## Change in volume per atom, substitution energy and distance to the site's neighbours of palladium-doped crystals

The following table gives calculated values of change in volume per atom, substitution energy and distance to the site's neighbours for 18 palladium-doped crystals. All calculations used PET-OMat-S and were run in UPET.

```
crystal     crystal structure                                                             defect  change in volume (%)  substitution energy (eV)  mean distance to neighbours (Å)
LiNbO3                    R3c                                         Pd-doped, cell of 70 atoms                 0.831                       4.7                           2.2388
Zr3Au                   Pm-3n                                         Pd-doped, cell of 32 atoms                -0.307                       0.2                           3.0738
Zr3Ag                  P4/mmm  Pd-doped, −1% biaxial strain in the (001) plane, cell of 32 atoms                 0.074                      -0.9                           3.0845
NiPt                   P4/mmm                                         Pd-doped, cell of 32 atoms                -0.065                       0.2                           2.6649
Al3Pt2                  P-3m1                                         Pd-doped, cell of 30 atoms                 0.005                       0.5                           2.7204
AlPt3                  I4/mcm                                         Pd-doped, cell of 32 atoms                -0.075                       0.1                           2.7769
PtAs2                    Pa-3                                         Pd-doped, cell of 24 atoms                 0.071                       0.6                           2.5337
AlCo2Ni                I4/mmm                                         Pd-doped, cell of 32 atoms                 1.593                       0.1                           2.5854
LiTaO3                    R3c                                         Pd-doped, cell of 40 atoms                 2.197                       5.2                           2.3545
TaNbRu6                P4/mmm                                         Pd-doped, cell of 32 atoms                 0.180                      -0.4                           2.7798
Au3Pt5                 I4/mmm                                         Pd-doped, cell of 32 atoms                -0.457                      -0.2                           2.8290
AgAu3              Cu3Au type                                         Pd-doped, cell of 32 atoms                -0.505                      -0.1                           2.9133
Cu2Sb                  P4/nmm                                         Pd-doped, cell of 24 atoms                 0.745                      -0.8                           2.7567
Ti                        hcp                                         Pd-doped, cell of 36 atoms                -0.448                      -0.8                           2.8989
YGa5Co                 P4/mmm                                         Pd-doped, cell of 28 atoms                 2.181                      -0.4                           2.5871
NiRuSi4                P4/mmm                                         Pd-doped, cell of 24 atoms                 0.426                       0.1                           2.4991
HfTiIr2Si4                 Pm                                         Pd-doped, cell of 32 atoms                 0.549                      -0.1                           2.7194
ZnTe              zinc blende                                         Pd-doped, cell of 32 atoms                -0.184                       1.3                           2.6515
```

Reading down the change in volume per atom column, the largest value is that of Pd-doped LiTaO3, 2.197 %, and the smallest value is that of Pd-doped AgAu3, -0.505 %. In general, the larger the distance to the site's neighbours, the smaller the change in volume per atom, although the trend is not strict.

An exception: Pd-doped TaNbRu6 has a larger distance to the site's neighbours than Pd-doped ZnTe (2.7798 Å and 2.6515 Å), but the change in volume per atom of Pd-doped TaNbRu6, 0.180 %, is larger than that of Pd-doped ZnTe, -0.184 %. Another counterexample follows from the values for Pd-doped Cu2Sb and Pd-doped PtAs2. The distance to the site's neighbours is 2.7567 Å for Pd-doped Cu2Sb and 2.5337 Å for Pd-doped PtAs2, and the change in volume per atom is 0.745 % for Pd-doped Cu2Sb and 0.071 % for Pd-doped PtAs2, so Pd-doped Cu2Sb has the larger distance to the site's neighbours but its change in volume per atom is larger. For the 3 entries that contain gold, the change in volume per atom averages -0.423 %. For all other entries it averages 0.539 %. All defects are taken as neutral. Their energies are given for exchange of atoms with the pure elements.